The table below lists the shear modulus, Poisson's ratio and density of 10 crystals that contain selenium, calculated with Stillinger-Weber in LAMMPS.

| crystal | structure | shear modulus (GPa) | Poisson's ratio | density (g/cm³) |
|---|---|---|---|---|
| Cd6TeSe3S2 | P2 | 19 | 0.35 | 5.735 |
| Hg4TeSeS2 | Pmm2 | 19 | 0.35 | 8.013 |
| Zn5Te4Se | Imm2 | 25 | 0.32 | 5.594 |
| CdHg4Se5 | Imm2 | 21 | 0.32 | 7.751 |
| Zn4TeSe2S | Cm | 34 | 0.32 | 5.097 |
| ZnCd3HgSe5 | Cc | 28 | 0.28 | 6.200 |
| Cd5Te2Se2S | R3m | 26 | 0.27 | 5.677 |
| ZnCd3Se3S | Amm2 | 33 | 0.27 | 5.446 |
| Cd6Te2SeS3 | Pmm2 | 29 | 0.26 | 5.437 |
| Cd6SeS5 | P31m | 40 | 0.23 | 5.000 |

In the majority of cases, the crystals of higher Poisson's ratio are those of lower shear modulus. Zn4TeSe2S and Cd5Te2Se2S go against this tendency. Zn4TeSe2S has the higher Poisson's ratio of the two (0.32 against 0.27). Yet its shear modulus is higher: 34 GPa against 26 GPa. Calculations of this kind do not establish whether all of these crystals can be made, and some of them exist only on paper.